## Debye temperature, density and Poisson's ratio of crystals of space group P-43m

Listed are 6 crystals of space group P-43m and their Debye temperature, density and Poisson's ratio. The calculations used PET-MAD-S 1.6 and were carried out in UPET 0.3.1.

```
crystal   elastic Debye temperature (K)  density (g/cm³)  Poisson's ratio
Ga3InN4                          544.97             6.39           0.2756
GaIn3As4                         252.54             5.50           0.2846
Cu3AgBr4                         129.19             5.29           0.4329
Si5Sn3                           337.24             4.07           0.2631
Sr4H7F                           409.56             3.17           0.1786
Al3GaP4                          501.00             2.79           0.2495
```

The density is highest for Ga3InN4, at 6.39 g/cm³, and lowest for Al3GaP4, at 2.79 g/cm³. As a rule here, the density is higher in crystals whose Poisson's ratio is higher. Compare Cu3AgBr4 with Ga3InN4. With 0.4329 against 0.2756, Cu3AgBr4 has the higher Poisson's ratio. Its density, however, is lower, at 5.29 g/cm³ against 6.39 g/cm³.